## Poisson's ratio, volume per atom and minimum optical phonon frequency across crystals that contain tellurium

This page collects the calculated Poisson's ratio, volume per atom and minimum optical phonon frequency of 12 crystals that contain tellurium, obtained with PET-OMat-S+D3(BJ) in UPET.

```
crystal      structure  Poisson's ratio  volume per atom (Å³)  min. optical phonon at Γ (cm⁻¹)
ZnHg4Te5          Imm2            0.343                 33.66                               16
Ga4Te3S           P3m1            0.233                 27.79                               19
Zn3HgTe4          P3m1            0.325                 29.86                               22
Sb4Te5Se          R-3m            0.270                 30.59                               22
Mg3TeSeS          P3m1            0.373                 26.74                               23
Sb4Te2SeS3          Pm            0.274                 26.95                               34
BiSbTe3           P2/m            0.302                 32.98                               37
ScSb3Te2Se4         Cm            0.263                 27.20                               41
Zn2CdTe2Se       I-4m2            0.307                 28.25                               42
Zn6TeS5             C2            0.305                 20.75                               68
WMoTe4              Cm            0.224                 24.36                               75
WMoTe2Se2           Pm            0.250                 22.50                               88
```

- Crystals with a larger volume per atom mostly have a lower minimum optical phonon frequency.
- BiSbTe3 and Ga4Te3S are an exception. With 32.98 Å³ against 27.79 Å³, BiSbTe3 has the larger volume per atom, yet its minimum optical phonon frequency of 37 cm⁻¹ is higher than the 19 cm⁻¹ of Ga4Te3S.
- WMoTe2Se2 tops the table in minimum optical phonon frequency with 88 cm⁻¹, while ZnHg4Te5 is at the bottom with 16 cm⁻¹.